## Band gaps of crystals of two elements: calculated values

Calculations with LDA in VASP 6.6.1 gave the band gaps of 8 crystals of two elements, which the table reports. The crystal structures were relaxed beforehand with rVV10. The mean atomic mass requires no calculation. It is fixed by the formula.

| crystal | structure | band gap (eV) | mean atomic mass (u) |
|---|---|---|---|
| VS2 | CdI2 type | 0.0 | 38.4 |
| VSe2 | CdI2 type | 0.0 | 69.6 |
| CrS2 | CdI2 type | 0.0 | 38.7 |
| GeTe | R-3m | 0.0 | 100.1 |
| PbS | rock salt | 0.4 | 119.6 |
| HgS | P3_221 | 1.1 | 116.3 |
| V2O5 | P-1 | 1.6 | 26.0 |
| GeO | Cmce | 1.7 | 44.3 |

The band gap and the mean atomic mass appear unrelated in these data.

With LDA, calculated band gaps tend to fall short of measured ones.